Effective hole mass and maximum atomic spin moment for a set of crystals of space group R3 that contain oxygen

For 11 crystals of space group R3 that contain oxygen, effective hole mass and maximum atomic spin moment were calculated with CP2K at the PBE level, and the results are collected below. The mean atomic mass is not a calculated result but follows from the formula.

| crystal | hole mass (mₑ) | max. spin moment of an atom (μB) | mean atomic mass (u) |
|---|---|---|---|
| YCr2BiO6 | 1.40 | 3.1 | 49.8 |
| CrFe3O6 | 2.19 | 3.9 | 31.6 |
| Cr2BiAsO6 | 1.04 | 3.1 | 48.4 |
| BaHfFe2O6 | 1.87 | 4.0 | 52.4 |
| Cr2InBiO6 | 1.43 | 3.1 | 52.4 |
| InFe3O6 | 2.04 | 4.1 | 37.8 |
| BaZrFe2O6 | 2.33 | 4.0 | 43.6 |
| LaFe2BiO6 | 3.48 | 3.9 | 55.6 |
| ScFeBi2O6 | 3.28 | 4.1 | 61.5 |
| BaTiFe2O6 | 1.93 | 3.9 | 39.3 |
| LaSc2FeO6 | 3.49 | 4.2 | 38.1 |

At 3.49 mₑ, the effective hole mass of LaSc2FeO6 is the largest in the set, while Cr2BiAsO6 comes lowest with 1.04 mₑ. Crystals with a larger maximum atomic spin moment mostly have a larger effective hole mass as well, though not in every case. For InFe3O6 and LaFe2BiO6, things go the other way: InFe3O6 leads in maximum atomic spin moment with 4.1 μB against 3.9 μB, but its effective hole mass is smaller, at 2.04 mₑ compared with 3.48 mₑ. In the series BaTiFe2O6 1.93 mₑ, BaZrFe2O6 2.33 mₑ, BaHfFe2O6 1.87 mₑ, where one element moves down its group, the effective hole mass neither rises nor falls all the way.